Listed here are 9 nitrogen-doped crystals that contain oxygen with their gap between filled and empty levels, substitution energy and maximum atomic spin moment. All values were calculated with PBE in VASP.

| crystal | crystal structure | defect | gap between filled and empty levels (eV) | substitution energy (eV) | max. spin moment of an atom (μB) |
|---|---|---|---|---|---|
| MgO | R-3m | N-doped, −2.4% biaxial strain in the (111) plane, cell of 32 atoms | 0.00 | 6.066 | 0.445 |
| MgZnO2 | Cm | N-doped, cell of 32 atoms | 0.23 | 5.600 | 0.488 |
| Ba2ZrSnO6 | Fm-3m | N-doped, cell of 40 atoms | 0.00 | 5.313 | 0.474 |
| HfSiO4 | I4_1/amd | N-doped, cell of 36 atoms | 0.73 | 5.250 | 0.520 |
| SiO2 | P3_221 | N-doped, cell of 27 atoms | 0.87 | 5.203 | 0.542 |
| Mg3ZnO4 | P2_1/m | N-doped, cell of 32 atoms | 0.00 | 5.032 | 0.388 |
| LuGaIn2O6 | R3 | N-doped, cell of 40 atoms | 0.78 | 4.813 | 0.529 |
| TaNbO5 | Pm | N-doped, cell of 28 atoms | 0.89 | 4.577 | 0.461 |
| AlGa3O6 | Cm | N-doped, cell of 30 atoms | 1.47 | 4.288 | 0.556 |

For N-doped Ba2ZrSnO6 and N-doped HfSiO4, the substitution energy is nearly identical (5.313 eV, 5.250 eV), while the gap between filled and empty levels is 0.00 eV and 0.73 eV respectively. Where the substitution energy is higher, the gap between filled and empty levels is in most cases smaller. This does not hold for N-doped MgZnO2 and N-doped Mg3ZnO4. The substitution energy of N-doped MgZnO2 is higher (5.600 eV against 5.032 eV), while its gap between filled and empty levels is larger (0.23 eV against 0.00 eV). A mean gap between filled and empty levels of 0.08 eV holds for the 3 crystals that contain magnesium, against 0.79 eV for all others.

Each defect is neutral, and its energy is given for atoms exchanged with the pure elements.